# Log entry: maximum atomic spin moment and gap between filled and empty levels of point defects in crystals that contain fluorine

For 7 point defects in crystals that contain fluorine we now have maximum atomic spin moment and gap between filled and empty levels, calculated at the LDA level in SIESTA 5.4.2. They are all in the table. Before these calculations, all structures had been relaxed with r2SCAN.

```
crystal,crystal structure,defect,max. spin moment of an atom (μB),gap between filled and empty levels (eV)
LiF,rock salt,"Li vacancy, cell of 31 atoms",0.09,0.000
LiHF2,R-3m,"O-doped, cell of 32 atoms",0.81,0.000
SrCa2F6,I4/mmm,10% In,0.50,0.210
Cs2MgZnF6,Fm-3m,"Sb-doped, cell of 40 atoms",0.58,0.000
Cs2IF,P4/mbm,"Te-doped, cell of 32 atoms",0.72,0.430
BaBrF,P4/nmm,"Se-doped, cell of 24 atoms",0.79,0.000
SrZnSbF,P4/nmm,"Zn interstitial, cell of 33 atoms",0.00,0.000
```

Maximum atomic spin moment and gap between filled and empty levels look unrelated in this set, at least as far as we can tell from the table.